Band gaps in crystals that contain oxygen, computed values

For 7 crystals that contain oxygen, band gaps were computed using PBE+D4+U in VASP, and the results are collected below. All calculations start from structures relaxed with PBEsol. The column for mean atomic mass is taken from the formula of each crystal.

```
crystal   structure  band gap (eV)  mean atomic mass (u)
Zn4S3O        P-43m           1.57                 46.71
Mg4Ga2O7   P6_3/mmc           2.67                 26.82
Zn8SeS6O      F-43m           1.08                 50.65
AlCuO2     P6_3/mmc           2.32                 30.63
Ga2Cd4O7   P6_3/mmc           0.00                 53.93
Mg4ZnO5        Immm           3.75                 24.26
Ga2Cu4O7   P6_3/mmc           0.00                 38.89
```

Averaged over the 3 crystals that contain gallium, the band gap is 0.89 eV, against 2.18 eV for the rest. The band gap mostly runs against the mean atomic mass here, with some exceptions. Zn8SeS6O and Ga2Cu4O7 go against this: Zn8SeS6O has the higher mean atomic mass (50.65 u against 38.89 u), yet its band gap is larger, 1.08 eV against 0.00 eV.